**Crystals of three elements, density of states near the Fermi level, density and mean nearest-neighbour distance**

This table holds calculated density of states near the Fermi level, density and mean nearest-neighbour distance for 10 crystals of three elements. The method was LDA+SOC, and the program was VASP.

<table>
<tr><th>crystal</th><th>structure</th><th>DOS within 0.2 eV of the Fermi level (states/eV per atom)</th><th>density (g/cm³)</th><th>mean nearest-neighbour distance (Å)</th></tr>
<tr><td>VMoC2</td><td>P-3m1</td><td>0.716</td><td>7.421</td><td>2.11</td></tr>
<tr><td>VWC2</td><td>P-3m1</td><td>0.652</td><td>11.121</td><td>2.12</td></tr>
<tr><td>TaVC2</td><td>P-3m1</td><td>0.563</td><td>10.385</td><td>2.15</td></tr>
<tr><td>BaNbO3</td><td>cubic perovskite</td><td>0.235</td><td>6.986</td><td>2.19</td></tr>
<tr><td>BaTaO3</td><td>cubic perovskite</td><td>0.221</td><td>9.167</td><td>2.19</td></tr>
<tr><td>BaScO3</td><td>cubic perovskite</td><td>1.067</td><td>5.518</td><td>2.22</td></tr>
<tr><td>ScInCu2</td><td>Heusler</td><td>0.350</td><td>7.824</td><td>2.70</td></tr>
<tr><td>HfInCu2</td><td>Heusler</td><td>0.322</td><td>11.461</td><td>2.70</td></tr>
<tr><td>TiTa2W</td><td>Heusler</td><td>1.401</td><td>15.133</td><td>2.77</td></tr>
<tr><td>Ge2Sb2Te5</td><td>P-3m1</td><td>0.140</td><td>6.623</td><td>2.92</td></tr>
</table>

The table shows no clear tendency connecting density of states near the Fermi level with density. The density averages 11.562 g/cm³ among the 3 crystals that contain tantalum and 8.136 g/cm³ among the rest. The density is highest for TiTa2W and lowest for BaScO3.